Table of formation energy, density and effective hole mass for crystals that contain oxygen

Calculations with rSCAN, performed in VASP, provide the formation energy, density and effective hole mass of the 7 crystals that contain oxygen shown below.

```
crystal             formation energy (eV/atom)  density (g/cm³)  hole mass (mₑ)
BaW2PbO8 (I-4)                         -2.4768             7.40           2.821
LuScTa2O8 (P2)                         -3.5417             8.13           2.193
ScTaO4 (Cmmm)                          -3.4775             6.75           2.077
Si2GeSnO8 (Pmmm)                       -2.2393             5.59           1.440
BaSc2ZrO6 (P4/mmm)                     -3.2188             5.33           1.007
Ba4SrO5 (I4/m)                         -2.8261             5.84           0.989
Ba4CaO5 (I4/m)                         -2.8316             5.65           0.967
```

Crystals with a higher density generally have a larger effective hole mass as well. Compared with Si2GeSnO8, Ba4SrO5 has a higher density (5.84 g/cm³ versus 5.59 g/cm³) but a smaller effective hole mass (0.989 mₑ versus 1.440 mₑ), contrary to the general pattern. Among these crystals, LuScTa2O8 shows the highest density (8.13 g/cm³), while BaSc2ZrO6 shows the lowest (5.33 g/cm³).